For 10 films with (11-20) faces that contain selenium, surface energy and mean nearest-neighbour distance were computed at the PET-MAD-S 1.6+D3(BJ) level using UPET 0.3.1 and are summarized in the table.

```
crystal,crystal structure,film,surface energy (J/m²),mean nearest-neighbour distance (Å)
ZnCd2SeS2(11-20),P3m1,8.3 Å,0.562,2.40
Cd2SeS(11-20),P3m1,4.3 Å,0.434,2.49
Zn2Cd3Se2S3(11-20),R3m,8.1 Å,0.510,2.40
Zn3Se2S(11-20),P3m1,8.0 Å,0.598,2.33
Zn5Te3Se2(11-20),R3m,6.3 Å,0.512,2.49
CdSe(11-20),wurtzite,8.6 Å,0.432,2.59
HgSe(11-20),wurtzite,6.6 Å,0.319,2.61
ZnSe(11-20),wurtzite,4.0 Å,0.480,2.37
ZnHgTeSe(11-20),R3m,4.4 Å,0.265,2.51
Zn2TeSe(11-20),P3m1,4.1 Å,0.402,2.43
```

The surface energy of Zn3Se2S(11-20), 0.598 J/m², is the maximum of the set. The minimum, 0.265 J/m², belongs to ZnHgTeSe(11-20). A higher surface energy is mostly accompanied by a smaller mean nearest-neighbour distance. Compared with ZnSe(11-20), Zn5Te3Se2(11-20) has a higher surface energy (0.512 J/m² against 0.480 J/m²), while its mean nearest-neighbour distance is larger (2.49 Å against 2.37 Å).